The table lists the band gaps of 11 crystals that contain gallium, calculated with r2SCAN in VASP. The calculations start from structures already relaxed with PBEsol. Unlike the other columns, the mean atomic mass follows directly from the formula.

| crystal | structure | mean atomic mass (u) | band gap (eV) |
|---|---|---|---|
| LaYGa4Pt4 | P4mm | 128.70 | 0.00 |
| ScZrGaAu | F-43m | 100.72 | 0.00 |
| Ga2BSb2As | Imm2 | 78.12 | 0.00 |
| Ga2In2SbP3 | Cmm2 | 72.97 | 0.38 |
| MgAlGa3CdSe8 | R3m | 71.76 | 1.11 |
| CsGaRe2O6 | P4/mmm | 67.10 | 0.00 |
| AlGaSe3 | C2/m | 66.72 | 0.28 |
| Ga2AsN | Pmn2_1 | 57.09 | 0.00 |
| Ti2GaCuS6 | R3 | 42.14 | 0.41 |
| Al2GaP3 | I-4m2 | 36.10 | 1.89 |
| GaAlN2 | P-4m2 | 31.18 | 3.35 |

- The mean atomic mass and the band gap largely move in opposite directions.
- Ga2In2SbP3 breaks the pattern relative to Ga2AsN. Its mean atomic mass is higher (72.97 u against 57.09 u), and still its band gap is larger (0.38 eV against 0.00 eV).
- The 4 crystals that contain aluminium have a mean band gap of 1.66 eV, the others one of 0.11 eV.